**Computed distance to the site's neighbours and change in volume per atom for point defects in crystals that contain indium**

For 9 point defects in crystals that contain indium, the distance to the site's neighbours and change in volume per atom were computed with r2SCAN in VASP, and the results appear in the table.

| crystal | crystal structure | defect | mean distance to neighbours (Å) | change in volume (%) |
|---|---|---|---|---|
| In2AsP | R3m | Ga-doped, cell of 28 atoms | 2.4459 | -1.55 |
| InAs | zinc blende | 6.25% Mn | 2.5073 | -1.31 |
| Al3InSb3As | R3m | 8.33% Se | 2.6979 | -0.62 |
| In2Pt | antifluorite | Ir-doped, cell of 24 atoms | 2.7456 | -0.29 |
| GaIn4As5 | R3m | Hg-doped, cell of 30 atoms | 2.6283 | -0.17 |
| In5As4P | R3m | 25% Ge | 2.6721 | 0.40 |
| Y6ScInN8 | P2/m | 6.25% C | 2.4674 | 0.77 |
| AlGaIn2As4 | R3m | Sn-doped, cell of 32 atoms | 2.6774 | 2.31 |
| InP3 | R-3m | 16.7% As | 2.3250 | 2.57 |

At one end of the range was Ir-doped In2Pt, with a distance to the site's neighbours of 2.7456 Å. At the other was InP3 with 16.7% As, with 2.3250 Å. In this table, the change in volume per atom and the distance to the site's neighbours showed no clear relation to each other.